Crystals of space group P-43m: minimum direct gap, density and volume per atom

The following table gives the minimum direct gap, density and volume per atom of 8 crystals of space group P-43m. The values are results of TPSS calculations carried out in VASP.

```
crystal  minimum direct gap (eV)  density (g/cm³)  volume per atom (Å³)
SiSn3C4                    1.630              6.1                 14.67
TaCu3S4                    2.399              4.9                 21.24
AlB3As4                    0.886              4.6                 16.23
AlB3N4                     3.616              3.4                  7.06
Mg4ZrN4                    2.807              3.4                 13.34
Si7Sn                      0.233              3.0                 21.90
AlB3P4                     1.072              2.7                 13.93
Si7Ge                      0.438              2.7                 20.62
```

Sorting the table by volume per atom shows the minimum direct gap decreasing for the most part. A departure from this is found for TaCu3S4 and AlB3As4. Although the volume per atom of TaCu3S4 is larger (21.24 Å³ versus 16.23 Å³), its minimum direct gap is larger (2.399 eV versus 0.886 eV). The 3 crystals that contain boron have a mean volume per atom of 12.41 Å³, the remainder one of 18.35 Å³.